For 11 crystals of space group Pm, the bulk modulus, mean nearest-neighbour distance, maximum zone-centre phonon frequency without LO shift and Young's modulus were calculated with SevenNet-0, using SevenNet, and are given in the following table.

| crystal | bulk modulus (GPa) | mean nearest-neighbour distance (Å) | max. phonon at Γ, no LO shift (cm⁻¹) | Young's modulus (GPa) |
|---|---|---|---|---|
| Zn2Hg2Te3Se | 40 | 2.6471 | 161.6 | 31.94 |
| BaTiSO2 | 64 | 2.1582 | 750.0 | 72.93 |
| Lu2SiGeO7 | 105 | 1.7725 | 964.3 | 145.78 |
| Al4CoNiPt2 | 121 | 2.4845 | 339.0 | 80.30 |
| B6Sb2AsP3 | 127 | 2.0397 | 673.5 | 130.47 |
| TiNbSiGe | 141 | 2.5487 | 341.0 | 129.62 |
| CoPt2RuSi4 | 149 | 2.4004 | 344.0 | 121.53 |
| NiPt2IrSi4 | 155 | 2.4035 | 341.7 | 99.13 |
| Fe6Co2Ni3Pt | 173 | 2.4832 | 263.1 | 142.63 |
| Ta3AgW4 | 243 | 2.7422 | 198.1 | 110.23 |
| Co3Ni3Pt2 | 262 | 2.4995 | 279.7 | 217.37 |

Crystals with a larger mean nearest-neighbour distance tend to have a lower maximum zone-centre phonon frequency without LO shift. A counterexample is provided by TiNbSiGe and Fe6Co2Ni3Pt. The mean nearest-neighbour distance is 2.5487 Å for TiNbSiGe and 2.4832 Å for Fe6Co2Ni3Pt, so that of TiNbSiGe is larger. The maximum zone-centre phonon frequency without LO shift is 341.0 cm⁻¹ for TiNbSiGe and 263.1 cm⁻¹ for Fe6Co2Ni3Pt, so that of TiNbSiGe is higher. The largest mean nearest-neighbour distance in the table belongs to Ta3AgW4, with 2.7422 Å, and the smallest to Lu2SiGeO7, with 1.7725 Å.